Results for crystals of space group P-43m that contain sulfur: density and lattice parameter a

I computed the density and lattice parameter a of 10 crystals of space group P-43m that contain sulfur at the WC level with SIESTA, and the table below summarizes the values.

| crystal | density (g/cm³) | a (Å) |
|---|---|---|
| Hg4Te3S | 8.1 | 6.3071 |
| Hg4Se3S | 7.7 | 6.1328 |
| Cd4Se3S | 5.5 | 5.9972 |
| Hg4SeS3 | 7.5 | 5.9943 |
| Zn4Te3S | 5.3 | 5.9458 |
| Cd4SeS3 | 5.1 | 5.8685 |
| ZnCd3S4 | 4.7 | 5.7283 |
| Zn4TeS3 | 4.6 | 5.5837 |
| TaCu3S4 | 5.1 | 5.4673 |
| VCu3S4 | 4.0 | 5.3329 |

Looking at the lattice parameters a and densities together, a larger lattice parameter a is mostly accompanied by a higher density. The tendency does not hold for ZnCd3S4 and TaCu3S4. The lattice parameter a of ZnCd3S4 is larger (5.7283 Å, against 5.4673 Å for TaCu3S4). Its density is lower (4.7 g/cm³, against 5.1 g/cm³). In this set, the density is highest for Hg4Te3S and lowest for VCu3S4.